Computed work function, density of states near the Fermi level and surface energy across films with (001) faces that contain tellurium

The table below lists work function, density of states near the Fermi level and surface energy for 14 films with (001) faces that contain tellurium. All values were calculated with PBE in VASP 6.6.1.

```
crystal	crystal structure	film	work function (eV)	DOS within 0.2 eV of the Fermi level (states/eV per atom)	surface energy (J/m²)
ZrTe(001)	Pnma	3.5 Å	4.014	1.51	1.04
Ti5Te4(001)	I4/m	5.6 Å	3.869	1.01	0.97
IrTe2(001)	Pa-3	6.5 Å	4.568	0.97	0.48
Ti3Te4(001)	C2/m	6.2 Å	4.743	0.92	0.62
LaTe(001)	rock salt	19.5 Å	2.886	0.77	0.36
ReTe2(001)	Pa-3	6.5 Å	3.968	0.58	0.17
TaTeS(001)	F-43m	16.0 Å	4.651	0.51	0.25
PtBiTe(001)	P2_13	10.2 Å	4.261	0.48	0.37
InTe(001)	rock salt	18.9 Å	4.407	0.47	0.19
Ta4InTe4Se4(001)	F-43m	16.8 Å	4.624	0.46	0.17
PdSbTe(001)	P2_13	10.0 Å	4.519	0.42	0.37
SnTeS(001)	F-43m	5.6 Å	4.706	0.38	0.15
PdTeSe(001)	C2/m	17.3 Å	4.693	0.36	0.35
CrGeTe2(001)	Pnnm	8.2 Å	4.359	0.25	0.32
```

At the two ends of the density of states near the Fermi level range sit ZrTe(001), with 1.51 states/eV per atom, and CrGeTe2(001), with 0.25 states/eV per atom. Crystals with a higher surface energy tend to have a higher density of states near the Fermi level as well.

For PdSbTe(001) and ReTe2(001) the pattern is reversed: PdSbTe(001) leads in surface energy (0.37 J/m² against 0.17 J/m²), yet its density of states near the Fermi level is lower (0.42 states/eV per atom against 0.58 states/eV per atom). Likewise, CrGeTe2(001) combines a higher surface energy than Ta4InTe4Se4(001) (0.32 J/m² compared with 0.17 J/m²) with a density of states near the Fermi level that is lower (0.25 states/eV per atom compared with 0.46 states/eV per atom).